# Computed outward shift of the neighbours, density of states near the Fermi level and defect formation energy for point defects in crystals that contain carbon

Calculations with PBE, performed in VASP 6.6.1, provide the outward shift of the neighbours, density of states near the Fermi level and defect formation energy of the 10 point defects in crystals that contain carbon shown below.

```
crystal      crystal structure                                                                        defect  mean outward shift of neighbours (Å)  DOS within 0.4 eV of the Fermi level (states/eV per atom)  defect formation energy (eV)
Si2GeC                     R3m  Ge-on-C antisite, +0.5% biaxial strain in the (0001) plane, cell of 28 atoms                                  0.34                                                        0.2                         −0.70
ZrTaC2                  P4/mmm                                                  Ta vacancy, cell of 31 atoms                                  0.12                                                        0.2                          5.63
HfC                  rock salt                                                  Hf vacancy, cell of 31 atoms                                  0.10                                                        0.3                          9.01
TaNbC2                    R-3m                                    C vacancy (next to 6 Nb), cell of 31 atoms                                  0.08                                                        0.3                          0.23
Hf5CN4                    R-3m                                     N vacancy (site 1 of 2), cell of 29 atoms                                  0.05                                                        0.3                          3.15
HfMoCN                    P3m1                                                   C vacancy, cell of 35 atoms                                  0.01                                                        0.4                          0.87
Hf7TiC4N4                 Pmm2                     N-on-C antisite (next to 4 Hf and 2 Ti), cell of 32 atoms                                  0.01                                                        0.2                         −1.36
Ti3Al2Mo3C4               P3m1                                    Ti vacancy (site 2 of 3), cell of 47 atoms                                 −0.01                                                        0.4                          3.63
Si3Ge2SnC2                P3m1                             Si-on-Ge antisite (3-fold site), cell of 32 atoms                                 −0.03                                                        0.1                         −0.16
TaSi3C4                   P3m1                              C-on-Si antisite (site 1 of 3), cell of 32 atoms                                 −0.22                                                        0.2                          3.93
```

The defect formation energy and the outward shift of the neighbours of these crystals show no evident connection. Of the crystals listed, the Ge-on-C antisite in Si2GeC has the largest outward shift of the neighbours, at 0.34 Å, and the C-on-Si antisite in TaSi3C4 has the smallest, at −0.22 Å. The defects are neutral, and their energies refer to atoms exchanged with the pure elements.